Each row of the table belongs to one of 8 single layers and gives ionisation energy, minimum direct gap and electron affinity, calculated with LAK in VASP 6.6.1. The crystal structures were relaxed beforehand with another method, rev-vdW-DF2.

```
crystal,ionisation energy (eV),minimum direct gap (eV),electron affinity (eV)
Sn2SeS,4.38,1.549,2.992
SnSb2Te4,4.78,0.778,4.002
MoTe2,4.85,1.265,3.584
PbC2O4,6.14,3.507,2.633
SnSe,4.29,1.344,2.959
BP,5.32,1.165,4.151
ScHO2,5.47,4.610,0.861
GeSe,4.45,1.373,3.077
```

On the whole, the crystals with a larger electron affinity are those with a smaller minimum direct gap, with some exceptions. Sn2SeS runs against this: its electron affinity is larger than that of SnSe (2.992 eV against 2.959 eV), yet its minimum direct gap, 1.549 eV, is larger than the 1.344 eV of SnSe.